### Calculated minimum direct gaps of crystals of space group I4/mmm

The following table holds calculated values. It gives the minimum direct gaps for 8 crystals of space group I4/mmm. The calculations used WC in FLEUR. All structures had already been relaxed with r2SCAN. This is a different method from the one used for the values. Mean atomic mass comes directly from the formula. The calculations do not produce it.

```json
[
  {"crystal": "Zr2Pb3O7", "minimum direct gap (eV)": 2.01, "mean atomic mass (u)": 76},
  {"crystal": "Ag4WO4", "minimum direct gap (eV)": 0.94, "mean atomic mass (u)": 75},
  {"crystal": "Ba3In2O6", "minimum direct gap (eV)": 1.46, "mean atomic mass (u)": 67},
  {"crystal": "Zr2HfO6", "minimum direct gap (eV)": 3.58, "mean atomic mass (u)": 51},
  {"crystal": "Sc2InN3", "minimum direct gap (eV)": 0.52, "mean atomic mass (u)": 41},
  {"crystal": "Sc2GaN3", "minimum direct gap (eV)": 0.45, "mean atomic mass (u)": 34},
  {"crystal": "Si", "minimum direct gap (eV)": 0.31, "mean atomic mass (u)": 28},
  {"crystal": "Sc2AlN3", "minimum direct gap (eV)": 0.35, "mean atomic mass (u)": 26}
]
```

Among these crystals, the minimum direct gap is largest for Zr2HfO6 (3.58 eV). It is smallest for Si (0.31 eV). As a rule, a larger minimum direct gap goes with a higher mean atomic mass in this table. Zr2HfO6 and Ag4WO4 go against this tendency. The minimum direct gap of Zr2HfO6 is larger, at 3.58 eV against 0.94 eV. Yet its mean atomic mass is lower, at 51 u against 75 u. In the series Sc2AlN3 0.35 eV, Sc2GaN3 0.45 eV, Sc2InN3 0.52 eV, one element is replaced by the next one down its group. The minimum direct gap increases with each step. The 4 crystals that contain oxygen have a mean minimum direct gap of 2.00 eV. The remaining crystals have a mean of 0.41 eV.